## Computed mean nearest-neighbour distance, density and lattice parameter b for crystals of space group Ima2 that contain zinc

The mean nearest-neighbour distance, density and lattice parameter b given here for 6 crystals of space group Ima2 that contain zinc are results of PBEsol calculations run in VASP.

| crystal | mean nearest-neighbour distance (Å) | density (g/cm³) | b (Å) |
|---|---|---|---|
| ThLaZn | 3.00 | 9.212 | 7.72 |
| MgZn2CdO4 | 1.98 | 5.109 | 7.87 |
| MgZn2GeO4 | 1.98 | 4.513 | 7.93 |
| LaZnSn | 2.81 | 7.136 | 8.02 |
| LuZnSn | 2.72 | 9.337 | 8.44 |
| YZnSn | 2.76 | 6.809 | 8.45 |

The values of lattice parameter b span from 8.45 Å for YZnSn down to 7.72 Å for ThLaZn. The table shows no clear relation between the density and the lattice parameter b. Averaged over the 3 crystals that contain tin, the lattice parameter b is 8.30 Å. The remaining crystals average 7.84 Å.